Outward shift of the neighbours, maximum shift of a host atom and defect formation energy across point defects in crystals that contain magnesium

For 9 point defects in crystals that contain magnesium we have calculated the outward shift of the neighbours, maximum shift of a host atom and defect formation energy with PET-OMat-S+D3(BJ), using UPET, and the results are collected in the following table.

| crystal | crystal structure | defect | mean outward shift of neighbours (Å) | max. shift of a host atom (Å) | defect formation energy (eV) |
|---|---|---|---|---|---|
| Mg2ZnCdO4 | Cm | Mg-on-Cd antisite, cell of 32 atoms | -0.183 | 0.21 | -3.5 |
| MgZnO2 | P3m1 | Mg-on-Zn antisite, cell of 36 atoms | -0.019 | 0.04 | -2.5 |
| MgScGaO4 | R3m | Sc-on-Mg antisite, cell of 28 atoms | 0.010 | 0.07 | -1.0 |
| LiMgAs | half-Heusler | Mg-on-Li antisite, cell of 48 atoms | -0.010 | 0.07 | 0.5 |
| MgO | rock salt | O vacancy, cell of 53 atoms | -0.007 | 0.01 | 1.7 |
| MgCd2Te2Se | P3m1 | Mg vacancy, cell of 23 atoms | -0.119 | 0.41 | 3.8 |
| MgZn2CdO4 | Pm | Cd vacancy, cell of 31 atoms | 0.071 | 0.34 | 4.7 |
| Mg2SiSnN4 | I-4 | Sn vacancy, cell of 31 atoms | 0.205 | 0.21 | 7.8 |
| MgZnSi2N4 | Pc | Si vacancy (site 1 of 2), cell of 31 atoms | 0.221 | 0.27 | 11.7 |

The table suggests that the defect formation energy generally follows the outward shift of the neighbours: crystals whose outward shift of the neighbours is larger mostly have a defect formation energy that is higher too. The Sc-on-Mg antisite in MgScGaO4 is one case that doesn't fit. Its outward shift of the neighbours of 0.010 Å is larger than the -0.119 Å of the Mg vacancy in MgCd2Te2Se. Its defect formation energy of -1.0 eV is lower than the 3.8 eV of the Mg vacancy in MgCd2Te2Se. All defects are taken to be neutral, and their energies are given for atoms exchanged with the pure elements.